# The outward shift of the neighbours and density of states near the Fermi level of point defects in crystals that contain aluminium, as calculated

The table lists outward shift of the neighbours and density of states near the Fermi level for 9 point defects in crystals that contain aluminium. I calculated every value with PBEsol, running VASP 6.6.1.

```
crystal      crystal structure                                               defect  mean outward shift of neighbours (Å)  DOS within 0.4 eV of the Fermi level (states/eV per atom)
AlIn2P3                  P-3m1  P vacancy (next to 3 Al and 3 In), cell of 23 atoms                                  0.12                                                       0.31
TiNbAl6                   Cmmm                  Al-on-Ti antisite, cell of 32 atoms                                  0.04                                                       0.32
Al2Cu                CdI2 type                  Al-on-Cu antisite, cell of 27 atoms                                  0.01                                                       0.27
Al4Ga2As3N3               P3m1           N vacancy (next to 4 Al), cell of 35 atoms                                  0.01                                                       0.20
Al3Cu2                    Immm                         Cu vacancy, cell of 34 atoms                                 -0.02                                                       0.36
Al2NiRh                 P4/mmm                  Ni-on-Rh antisite, cell of 32 atoms                                 -0.03                                                       0.43
MnAlGe                  P4/nmm                         Al vacancy, cell of 23 atoms                                 -0.05                                                       0.47
ZnAl2Ga2Pt                 R3m           Ga vacancy (4-fold site), cell of 23 atoms                                 -0.09                                                       0.37
Al2Ga2PN3                 P3m1                          P vacancy, cell of 31 atoms                                 -0.15                                                       0.11
```

In terms of density of states near the Fermi level, the range runs from 0.11 states/eV per atom for the P vacancy in Al2Ga2PN3 up to 0.47 states/eV per atom for the Al vacancy in MnAlGe. Between the density of states near the Fermi level and the outward shift of the neighbours there is no clear connection in these results. The 3 crystals that contain gallium have a mean density of states near the Fermi level of 0.23 states/eV per atom, and the others one of 0.36 states/eV per atom.